The table below lists the electron affinity, band gap and ionisation energy of 8 sheets that contain sulfur. All values were calculated with rVV10 in Quantum ESPRESSO. Before these calculations, the crystal structures had been relaxed with PBE+D3(BJ).

| crystal | form | electron affinity (eV) | band gap (eV) | ionisation energy (eV) |
|---|---|---|---|---|
| Mo2Se3S | 2 layers | 4.005 | 0.955 | 5.0 |
| MoS2 | 4 layers | 4.509 | 0.877 | 5.4 |
| WS2 | 2 layers | 4.072 | 1.334 | 5.4 |
| PtS2 | 2 layers | 4.889 | 0.778 | 5.7 |
| HfSeS | 4 layers | 5.182 | 0.630 | 5.8 |
| WMoS4 | single layer | 4.147 | 1.794 | 5.9 |
| Sb2S3 | 2 layers | 4.952 | 1.033 | 6.0 |
| SnS2 | parallel, S over a deeper S | 5.384 | 1.449 | 6.8 |

Of all the crystals in the table, SnS2 has the highest ionisation energy, at 6.8 eV, and Mo2Se3S has the lowest ionisation energy, at 5.0 eV. As a rule, crystals with a larger electron affinity also have a higher ionisation energy, though the rule does not hold in every case. PtS2 does not follow this pattern. Its electron affinity of 4.889 eV is larger than the 4.147 eV of WMoS4, yet its ionisation energy, 5.7 eV, is lower than that of WMoS4 (5.9 eV). If we pick out the 3 crystals that contain molybdenum, their mean ionisation energy comes to 5.4 eV. The others have a mean ionisation energy of 5.9 eV.